The table below lists the band gap, density and volume per atom of 15 crystals of space group P-4m2, calculated with r2SCAN+rVV10 in VASP. No calculation was needed for the mean atomic mass, which is obtained from the formula.

| crystal | band gap (eV) | mean atomic mass (u) | density (g/cm³) | volume per atom (Å³) |
|---|---|---|---|---|
| Hf3NbO8 | 0.00 | 63.0 | 9.68 | 10.813 |
| HfSiC2 | 0.00 | 57.6 | 7.37 | 12.986 |
| Zr3HfSe8 | 0.68 | 90.3 | 6.31 | 23.783 |
| Cu2NF | 0.00 | 40.0 | 5.81 | 11.449 |
| Zn2TeSe | 1.46 | 84.3 | 5.55 | 25.250 |
| ZnFeSe2 | 0.00 | 69.8 | 5.22 | 22.191 |
| Ga2PN | 0.00 | 46.1 | 4.98 | 15.365 |
| AlInAs2 | 1.23 | 72.9 | 4.79 | 25.268 |
| MgCdTe2 | 2.00 | 98.0 | 4.78 | 34.027 |
| SiGe3 | 0.56 | 61.5 | 4.64 | 21.993 |
| MgCdSe2 | 2.02 | 73.7 | 4.50 | 27.191 |
| ZrSiGe2 | 0.00 | 66.1 | 4.40 | 24.952 |
| Si2GeSn | 0.39 | 61.9 | 4.26 | 24.132 |
| Si2GeC | 0.00 | 35.2 | 3.88 | 15.066 |
| Si3Sn | 0.33 | 50.7 | 3.61 | 23.320 |

A similar volume per atom does not imply a similar band gap. For Zn2TeSe and ZrSiGe2 the volumes per atom are 25.250 Å³ and 24.952 Å³, whereas the band gaps are 1.46 eV and 0.00 eV. There is a general tendency for the band gap to rise with the volume per atom: a larger volume per atom mostly goes with a larger band gap. ZrSiGe2 and SiGe3 go against this tendency. The volume per atom is larger for ZrSiGe2 (24.952 Å³) than for SiGe3 (21.993 Å³), whereas the band gap of ZrSiGe2, 0.00 eV, is smaller than that of SiGe3, 0.56 eV.